Calculated lattice parameter b and minimum direct gap for crystals of space group Pm

This table covers 7 crystals of space group Pm. Their lattice parameter b and minimum direct gap come from RPBE calculations run in SIESTA 5.4.2.

```
crystal     b (Å)  minimum direct gap (eV)
Ga3AlN4      3.22                      2.2
TiWO5        3.76                      1.7
WSnO5        3.79                      1.3
Zn2Cd2SeS3   4.10                      1.1
Ga3InN4      3.34                      0.8
ZnCd5Se5S    4.32                      0.7
Zn2Hg2SeS3   4.13                      0.4
```

The largest minimum direct gap in the table belongs to Ga3AlN4, at 2.2 eV, and the smallest to Zn2Hg2SeS3, at 0.4 eV. As the lattice parameter b increases, the minimum direct gap mostly decreases. The tendency fails for WSnO5 and Ga3InN4. Although WSnO5 has the larger lattice parameter b, 3.79 Å against 3.34 Å, its minimum direct gap of 1.3 eV is larger than the 0.8 eV of Ga3InN4. The 3 crystals that contain sulfur have a mean minimum direct gap of 0.7 eV, the others one of 1.5 eV.